## Computed densities of states near the Fermi level, crystals that contain nitrogen

For 10 crystals that contain nitrogen, the densities of states near the Fermi level below were calculated with PBEsol in SIESTA. Before these calculations, the crystal structures were relaxed with r2SCAN. The mean atomic mass is not a calculated result. It follows from the formula.

| crystal | DOS within 0.2 eV of the Fermi level (states/eV per atom) | mean atomic mass (u) |
|---|---|---|
| TiAlCN (R3m) | 0.07 | 25.22 |
| AlGa2AsN2 (P3m1) | 0.12 | 44.89 |
| Na4MnSN2 (P4/mmm) | 0.23 | 25.87 |
| Zr2HfAlN4 (Pmm2) | 0.25 | 55.49 |
| Hf2NbCN2 (Imm2) | 0.30 | 81.65 |
| TiAlN2 (R-3m) | 0.33 | 25.72 |
| TiNb2N3 (Immm) | 0.43 | 45.95 |
| TiMo3N4 (P2/m) | 0.43 | 48.97 |
| Zr2HfVN4 (Pmm2) | 0.45 | 58.49 |
| Zr2Ta2CN (P3m1) | 0.61 | 95.06 |

Where the mean atomic mass is higher, the density of states near the Fermi level tends to be higher as well. The tendency does not hold for Hf2NbCN2 against TiNb2N3. With a mean atomic mass of 81.65 u against 45.95 u, Hf2NbCN2 still has a density of states near the Fermi level of 0.30 states/eV per atom, which is lower than the 0.43 states/eV per atom of TiNb2N3. These results say nothing about whether each crystal can be made. Some exist only on paper.